Calculated density and volume per atom of crystals that contain scandium

We report the density and volume per atom of 9 crystals that contain scandium, calculated at the LDA level with VASP 6.6.1.

| crystal | structure | density (g/cm³) | volume per atom (Å³) |
|---|---|---|---|
| ScGe | Cmcm | 5.41 | 18.05 |
| ScInCu4 | F-43m | 8.38 | 13.67 |
| ScAl | R-3m | 3.04 | 19.62 |
| ScAl3 | Cu3Au type | 3.19 | 16.41 |
| ScIr | CsCl type | 12.43 | 15.84 |
| LiSc | P4/mmm | 2.14 | 20.15 |
| ScAg | CsCl type | 6.78 | 18.73 |
| ScTaN | P-3m1 | 9.87 | 13.46 |
| NaScTe2 | P4/mmm | 5.26 | 25.49 |

The density and the volume per atom broadly move in opposite directions: where the former is higher, the latter is usually smaller. Comparing ScAg with ScAl3 illustrates a departure from the trend. With a density of 6.78 g/cm³ against 3.19 g/cm³, ScAg might be expected to follow the pattern, yet its volume per atom of 18.73 Å³ is larger than the 16.41 Å³ found for ScAl3. Although ScAg has the larger volume per atom, it is the denser of the two because its mean atomic mass (76.4 u) exceeds that of ScAl3 (31.5 u). ScIr shows the highest density of the set (12.43 g/cm³). At the other end lies LiSc, with 2.14 g/cm³.